### Mean nearest-neighbour distance and density of states near the Fermi level of crystals that contain nickel

For 15 crystals that contain nickel, the mean nearest-neighbour distance and density of states near the Fermi level were obtained from PBE calculations carried out with SIESTA, and the results are collected in the following table.

| crystal | structure | mean nearest-neighbour distance (Å) | DOS within 0.2 eV of the Fermi level (states/eV per atom) |
|---|---|---|---|
| NiN | zinc blende | 1.873 | 0.93 |
| LiNiSO | R3m | 2.093 | 0.64 |
| Ni2AuPtSi2 | P3m1 | 2.350 | 0.37 |
| NiSi2 | fluorite | 2.367 | 0.30 |
| NiRu3Si4 | R3 | 2.407 | 0.69 |
| Ni5Pt | P2/m | 2.502 | 1.69 |
| ScNi2 | cubic Laves | 2.579 | 0.77 |
| NiCuRu2 | R-3m | 2.585 | 1.33 |
| ZnCoNiSn | P4mm | 2.595 | 0.55 |
| In3Ni3Sb2 | Pmm2 | 2.607 | 0.66 |
| GaNi3Hg2 | P4/mmm | 2.608 | 0.57 |
| CaNi2 | cubic Laves | 2.693 | 0.95 |
| NbAl2Ni | I-4m2 | 2.694 | 0.87 |
| Ni3Ag3Sn2 | Pmm2 | 2.703 | 0.64 |
| Li2Mg4NiPt | R-3m | 2.740 | 0.41 |

Of all the entries, Li2Mg4NiPt shows the largest mean nearest-neighbour distance (2.740 Å) and NiN the smallest (1.873 Å). In these data the density of states near the Fermi level shows no consistent dependence on the mean nearest-neighbour distance. Although the mean nearest-neighbour distance of NiCuRu2 (2.585 Å) is close to that of ZnCoNiSn (2.595 Å), the two differ markedly in density of states near the Fermi level, with 1.33 states/eV per atom and 0.55 states/eV per atom. Calculations of this kind do not show whether all of these crystals can be made, and some of them exist only on paper.